**A table of mean nearest-neighbour distance, product of resistivity and mean free path and density of states near the Fermi level for crystals that contain silver**

We calculated the mean nearest-neighbour distance, product of resistivity and mean free path and density of states near the Fermi level of 14 crystals that contain silver with PBE in VASP, and the results are listed below. The mean atomic mass is fixed by the formula, so it is not a calculated result like the rest.

```
crystal    structure  mean nearest-neighbour distance (Å)  resistivity × mean free path (×10⁻¹⁶ Ω m²)  DOS within 0.2 eV of the Fermi level (states/eV per atom)  mean atomic mass (u)
Co2AgIr         P3m1                                 2.53                                         8.6                                                       0.87                104.49
Al2Cu2Ag         R3m                                 2.63                                         9.9                                                       0.29                 57.79
Al2CuAg           Cm                                 2.66                                         8.3                                                       0.33                 56.34
AgMo          P4/nmm                                 2.71                                         9.4                                                       0.86                101.91
CoAg2Ru      Heusler                                 2.72                                         7.8                                                       1.14                 93.94
Ti2Cu2Ag         R3m                                 2.74                                         9.2                                                       1.06                 66.14
TiAl2Ag          R3m                                 2.82                                        17.3                                                       0.69                 52.43
AgW3      Cu3Au type                                 2.84                                         8.5                                                       0.56                164.85
Al3Ag          P-6m2                                 2.84                                         8.1                                                       0.32                 47.20
AgAuSn2        P-3m1                                 2.86                                        11.1                                                       0.38                135.56
Mg2AgAu      Heusler                                 2.87                                         9.8                                                       0.28                 88.36
Al3Ag     Cu3Au type                                 2.88                                         6.7                                                       0.35                 47.20
MgScAg2      Heusler                                 2.93                                        10.5                                                       0.73                 71.25
YAg2          I4/mmm                                 3.05                                        16.4                                                       0.43                101.55
```

Sorting by mean nearest-neighbour distance leaves the product of resistivity and mean free path scattered without a clear pattern. Compare AgAuSn2 with Al3Ag (Cu3Au type): the mean nearest-neighbour distance is almost equal, 2.86 Å against 2.88 Å, while the product of resistivity and mean free path is 11.1 ×10⁻¹⁶ Ω m² against 6.7 ×10⁻¹⁶ Ω m².